Young's modulus, longitudinal speed of sound and minimum optical phonon frequency across crystals of space group P3m1

Calculations with PET-OMAD-S in UPET gave the Young's modulus, longitudinal speed of sound and minimum optical phonon frequency listed here. The table holds 11 crystals of space group P3m1.

```
crystal       Young's modulus (GPa)  longitudinal speed of sound (km/s)  min. optical phonon at Γ (cm⁻¹)
Zn2Cd4Te3Se3                   43.6                               3.464                            19.59
Mg2HgS3                        44.0                               4.376                            34.82
Mg2Zn3Hg3S8                    52.0                               4.123                            18.19
Zn3HgSe4                       60.0                               3.757                            24.99
Zn4Te3Se                       62.2                               3.825                            33.76
Al2InSb3                       63.7                               4.081                            35.81
Si5Ge4Sn3                      81.4                               4.840                            25.62
Si4GeC                        144.6                               7.426                            84.32
TiTa2MoC2                     231.1                               5.431                            51.25
Nb2VCN2                       291.2                               7.549                           103.39
HfTiWC3                       436.0                               6.654                           101.00
```

The minimum optical phonon frequency ranges from 18.19 cm⁻¹ for Mg2Zn3Hg3S8 to 103.39 cm⁻¹ for Nb2VCN2. Minimum optical phonon frequency and Young's modulus tend to go together. Where the minimum optical phonon frequency is higher, the Young's modulus is usually higher too. Compare Mg2HgS3 with Zn3HgSe4. Mg2HgS3 has the higher minimum optical phonon frequency: 34.82 cm⁻¹ against 24.99 cm⁻¹. Its Young's modulus is lower, though: 44.0 GPa against 60.0 GPa.